### Crystals that contain molybdenum: calculated mean nearest-neighbour distance, density of states near the Fermi level and density

I calculated the mean nearest-neighbour distance, density of states near the Fermi level and density of 11 crystals that contain molybdenum with PBEsol in VASP 6.6.1 and list the results in the table below. The mean atomic mass is taken from the formula of each crystal and does not come from the computations.

```
crystal,structure,mean nearest-neighbour distance (Å),mean atomic mass (u),DOS within 0.2 eV of the Fermi level (states/eV per atom),density (g/cm³)
Al4Mo,Immm,2.53,40.78,0.51,3.857
V3Mo2N5,R-3m,2.06,41.48,0.72,7.620
ZrTaMoSi6,P2,2.56,59.63,0.30,6.810
WMo3N4,P2/m,2.16,65.96,0.44,11.127
CoNiCuMo,I-4m2,2.50,69.28,0.77,9.898
AlMo3,Cu3Au type,2.78,78.71,0.79,8.614
HfMoN,I-4m2,2.14,96.15,0.49,12.183
RuMo7,Im-3m,2.70,96.59,0.99,10.606
TaNbMo6,P4/mmm,2.63,106.19,0.76,10.883
NbW2Mo2,Fmmm,2.71,130.50,0.49,13.655
WMo,Cmm2,2.71,139.90,0.55,14.950
```

I observe a tendency for the density to increase along with the mean atomic mass, with some exceptions. Compare AlMo3 and WMo3N4. The mean atomic mass of AlMo3 is higher (78.71 u against 65.96 u), but its density is lower (8.614 g/cm³ against 11.127 g/cm³), contrary to the tendency. Density is the mean atomic mass divided by the volume per atom. Thus AlMo3, with a volume per atom of 15.2 Å³ against 9.8 Å³ for WMo3N4, ends up less dense although its atoms are heavier. I find another exception in TaNbMo6 and HfMoN. With 106.19 u against 96.15 u, TaNbMo6 has the higher mean atomic mass, but its density is lower than that of HfMoN, at 10.883 g/cm³ compared with 12.183 g/cm³. The atoms of TaNbMo6 occupy more room than those of HfMoN (16.2 Å³ against 13.1 Å³ per atom). Because density is the mean atomic mass divided by the volume per atom, this is why TaNbMo6 is less dense, in spite of its heavier atoms. The density ranges from 3.857 g/cm³ for Al4Mo to 14.950 g/cm³ for WMo.